### Silicon interstitials in crystals that contain nitrogen: calculated maximum shift of a host atom and defect formation energy

The values in the table below are the maximum shift of a host atom and defect formation energy of 8 silicon interstitials in crystals that contain nitrogen, calculated with PET-OMat-S using UPET 0.3.1.

| crystal | crystal structure | defect | max. shift of a host atom (Å) | defect formation energy (eV) |
|---|---|---|---|---|
| Si2GeN4 | P2_1/m | Si interstitial, cell of 29 atoms | 2.373 | 3.6 |
| ZrSi2N4 | Pm | Si interstitial, cell of 29 atoms | 1.654 | 0.2 |
| Si2Ge3SnN8 | Pm | Si interstitial, cell of 29 atoms | 0.992 | 3.1 |
| MgSiN2 | Pna2_1 | Si interstitial, cell of 33 atoms | 0.864 | 7.7 |
| Mg2SiSnN4 | I-4 | Si interstitial, cell of 33 atoms | 0.714 | 4.2 |
| BaSi6N8O | Imm2 | Si interstitial, cell of 33 atoms | 0.593 | 4.2 |
| Si2N2O | Cmc2_1 | Si interstitial, cell of 31 atoms | 0.554 | 5.3 |
| V2SiS2N2 | P-6m2 | Si interstitial, cell of 29 atoms | 0.484 | 6.3 |

The defect formation energy tends to move opposite to the maximum shift of a host atom, in the sense that crystals whose maximum shift of a host atom is larger mostly have a lower defect formation energy. Not every pair fits, though. The Si interstitial in MgSiN2 has a maximum shift of a host atom of 0.864 Å and the Si interstitial in BaSi6N8O one of 0.593 Å, so the Si interstitial in MgSiN2 is the one with the larger maximum shift of a host atom, and still its defect formation energy of 7.7 eV is higher than the 4.2 eV of the Si interstitial in BaSi6N8O. No crystal in the table has a maximum shift of a host atom above that of the Si interstitial in Si2GeN4, which is 2.373 Å, or below that of the Si interstitial in V2SiS2N2, which is 0.484 Å.

The defects considered are neutral, and the energies are for exchanging atoms with the pure elements.